### On the Fermi velocity, density, band gap and volume per atom of crystals that contain magnesium

The table below lists the Fermi velocity, density, band gap and volume per atom of 10 crystals that contain magnesium, as they were calculated with PBE in CP2K 2026.2.

```
crystal             mean Fermi velocity (×10⁵ m/s)  density (g/cm³)  band gap (eV)  volume per atom (Å³)
MgMo (CsCl type)                             3.702             5.76            0.0                17.337
MgAu (R-3m)                                 11.100             9.43            0.0                19.474
MgSiAs2 (R-3m)                               6.365             4.30            0.0                19.537
LuYMgOs (F-43m)                              4.558             9.23            0.0                21.512
Mg3In (Cu3Au type)                          11.383             3.32            0.0                23.479
MgSc (CsCl type)                             3.291             2.43            0.0                23.645
MgCdTeSe (P4/mmm)                            4.910             5.61            0.0                25.415
YMg (CsCl type)                              3.330             3.34            0.0                28.108
Ca2LiMg (Heusler)                            4.932             1.44            0.0                32.140
SrMg (CsCl type)                             4.843             2.51            0.0                37.046
```

Of all the crystals listed, MgAu had the highest density and Ca2LiMg the lowest. As a tendency, the density decreased across the table as the volume per atom increased. An exception was found in MgCdTeSe and Mg3In. Although the volume per atom was larger for MgCdTeSe (25.415 Å³) than for Mg3In (23.479 Å³), the density of MgCdTeSe was higher: 5.61 g/cm³ against 3.32 g/cm³. MgCdTeSe was the denser of the two even though its volume per atom was larger. The reason was the mass of its atoms: their mean mass was 85.82 u, against 46.93 u for Mg3In, and density is the mean atomic mass divided by the volume per atom. For MgAu and MgSiAs2, the volume per atom was almost the same (19.474 Å³ and 19.537 Å³), while the density was not (9.43 g/cm³ and 4.30 g/cm³). Band gaps calculated with PBE are usually smaller than measured ones.